## Density, minimum direct gap, formation energy and volume per atom across a set of crystals that contain mercury

For 8 crystals that contain mercury the table gives density, minimum direct gap, formation energy and volume per atom. The numbers were calculated with LDA, run in CP2K. Calculations of this kind cannot show whether each of these crystals can be made, and some of them exist only on paper.

| crystal | structure | density (g/cm³) | minimum direct gap (eV) | formation energy (eV/atom) | volume per atom (Å³) |
|---|---|---|---|---|---|
| Cd3HgS4 | P-4m2 | 5.645 | 0.4 | -0.57 | 24.493 |
| Mg7HgSe2S6 | Cm | 3.179 | 1.8 | -1.22 | 23.542 |
| Zn5HgTe4Se2 | P3m1 | 6.240 | 0.3 | -0.42 | 26.519 |
| Rb2HgF4 | I4/mmm | 5.462 | 3.3 | -2.32 | 19.438 |
| Cs2HgSnTe4 | I-42m | 6.199 | 1.0 | -0.61 | 36.684 |
| Cd2HgS3 | Imm2 | 5.888 | 0.3 | -0.54 | 24.519 |
| Ga2HgTe4 | I-4 | 6.564 | 0.8 | -0.28 | 30.734 |
| MgZnHgS3 | P3m1 | 4.894 | 0.7 | -0.85 | 21.852 |

As the density goes up, the volume per atom mostly goes up with it. Compare Rb2HgF4 and Mg7HgSe2S6. The density of Rb2HgF4 is higher (5.462 g/cm³ against 3.179 g/cm³), but its volume per atom is smaller (19.438 Å³ against 23.542 Å³).

The density is the mean atomic mass over the volume per atom. For masses in u and volumes in Å³, the factor 1.6605 converts the ratio to g/cm³. The 3 crystals that contain tellurium have a mean volume per atom of 31.312 Å³. For the others it is 22.769 Å³.